### Table of phosphorus-doped crystals with their change in volume per atom and substitution energy

Below you'll find change in volume per atom and substitution energy for 8 phosphorus-doped crystals. These are calculated values (r2SCAN, run in VASP 6.6.1).

```
crystal     crystal structure                     defect  change in volume (%)  substitution energy (eV)
Cu2ZnSnSe4              I-42m  P-doped, cell of 32 atoms                -1.589                      1.91
Mo3Te4                    R-3  P-doped, cell of 28 atoms                -1.410                      0.96
Si5Ge3                     Pm  P-doped, cell of 32 atoms                -0.716                      0.52
Si3Ge2                     Cm  P-doped, cell of 30 atoms                -0.608                      0.51
Si5Ge9                    R3m  P-doped, cell of 42 atoms                -0.315                      0.69
MoSiC2                 P6_3mc  P-doped, cell of 32 atoms                 2.800                     -1.03
ZrN                 rock salt  P-doped, cell of 32 atoms                 3.310                      3.26
LiC                      Immm  P-doped, cell of 32 atoms                 3.497                      1.67
```

The change in volume per atom and the substitution energy don't appear to be related in any obvious way here. The highest substitution energy here belongs to P-doped ZrN, at 3.26 eV. The lowest substitution energy belongs to P-doped MoSiC2, at -1.03 eV. Split the table by whether the crystals contain silicon: the 4 that do average 0.17 eV in substitution energy, the others 1.95 eV. For the defect energies, the atoms are taken from or given to the pure elements, and the defects carry no charge.